Lattice parameter c and mean nearest-neighbour distance of crystals of space group P2/c, computed values

The lattice parameter c and mean nearest-neighbour distance of the 8 crystals of space group P2/c in the following table are calculated values, obtained with r2SCAN as implemented in GPAW. The column of mean atomic masses is taken from the formulas and does not come from the calculations.

| crystal | mean atomic mass (u) | c (Å) | mean nearest-neighbour distance (Å) |
|---|---|---|---|
| ScNbO4 | 34 | 5.0799 | 1.932 |
| ZnWS4 | 63 | 5.7469 | 2.277 |
| SrCaSi4 | 40 | 7.4911 | 2.591 |
| ZnWO4 | 52 | 4.9070 | 1.864 |
| TiMoSi4 | 43 | 5.9436 | 2.504 |
| TiAl4Mo | 42 | 6.9186 | 2.712 |
| TiMoGe4 | 72 | 6.1646 | 2.585 |
| TiVSi4 | 35 | 5.8356 | 2.480 |

The mean nearest-neighbour distance and the lattice parameter c tend to rise together: where the mean nearest-neighbour distance is larger, the lattice parameter c is mostly larger too. This is not without exceptions. TiAl4Mo, whose mean nearest-neighbour distance of 2.712 Å is larger than that of SrCaSi4 (2.591 Å), has a lattice parameter c of 6.9186 Å, which is smaller than the 7.4911 Å of SrCaSi4. Of all the crystals in the table, SrCaSi4 shows the largest lattice parameter c (7.4911 Å) and ZnWO4 the smallest (4.9070 Å).